# Point defects in crystals that contain phosphorus and their distance to the site's neighbours and change in volume per atom

Here you find calculated distance to the site's neighbours and change in volume per atom for 8 point defects in crystals that contain phosphorus. The method is LAK, and the program is VASP 6.6.1.

```
crystal	crystal structure	defect	mean distance to neighbours (Å)	change in volume (%)
NbP	NiAs type	25% O	2.419	-7.89
In5As2P3	I-4m2	20% Si	2.419	-5.71
Au2PTe3I2	Pm	16.7% Se, −1% biaxial strain in the (001) plane	2.599	-0.71
Al4AsP3	P-4m2	12.5% Ge, +1.5% biaxial strain in the (001) plane	2.520	0.76
TiOsP	P-62m	16.7% Nb	2.920	0.92
Nb4AsP3	Pmm2	25% Zr, −2% biaxial strain in the (001) plane	2.651	2.90
GaP	zinc blende	12.5% Se	2.564	3.22
K4HgP2	R-3m	25% Ba, +0.8% biaxial strain in the (0001) plane	3.650	3.56
```

Compare the distance to the site's neighbours and change in volume per atom columns. Mostly, where the distance to the site's neighbours is larger, the change in volume per atom is larger too. Compare TiOsP with 16.7% Nb (distance to the site's neighbours 2.920 Å, change in volume per atom 0.92 %) with GaP with 12.5% Se (distance to the site's neighbours 2.564 Å, change in volume per atom 3.22 %). TiOsP with 16.7% Nb has the larger distance to the site's neighbours, yet the smaller change in volume per atom.